**Calculated shear modulus and maximum zone-centre phonon frequency without LO shift of crystals that contain tin**

The values below are calculated with PBEsol in VASP 6.6.1 and cover the shear modulus and maximum zone-centre phonon frequency without LO shift of 14 crystals that contain tin.

| crystal | structure | shear modulus (GPa) | max. phonon at Γ, no LO shift (cm⁻¹) |
|---|---|---|---|
| Si5SnN8 | R-3m | 211.3 | 903.7 |
| GeSnO4 | Pmmm | 98.2 | 830.0 |
| Ba3HfSn2O9 | P-3m1 | 99.0 | 782.6 |
| Mg2SnO4 | spinel | 66.7 | 698.8 |
| SnTeO4 | Cmmm | 65.9 | 651.5 |
| Si7Sn | I-42m | 54.2 | 499.3 |
| Si5Sn3 | P-4m2 | 41.2 | 424.1 |
| HfSnS4 | P2_1 | 29.7 | 379.3 |
| MgHgSn2As4 | I-4 | 22.0 | 284.6 |
| GeSn | P-3m1 | 21.1 | 228.5 |
| Na2CdSnSe4 | C2/m | 22.4 | 204.7 |
| NiAg5Sn2 | Pmm2 | 31.1 | 180.6 |
| CdAuSn2 | P-3m1 | 17.7 | 162.4 |
| GeSn | C2/m | 26.1 | 162.1 |

The shear modulus and the maximum zone-centre phonon frequency without LO shift follow a common tendency, with a higher shear modulus generally going with a higher maximum zone-centre phonon frequency without LO shift. NiAg5Sn2 departs from this trend: its shear modulus is higher than that of MgHgSn2As4 (31.1 GPa against 22.0 GPa), yet its maximum zone-centre phonon frequency without LO shift is lower (180.6 cm⁻¹ against 284.6 cm⁻¹). The shear modulus ranges from 17.7 GPa for CdAuSn2 to 211.3 GPa for Si5SnN8.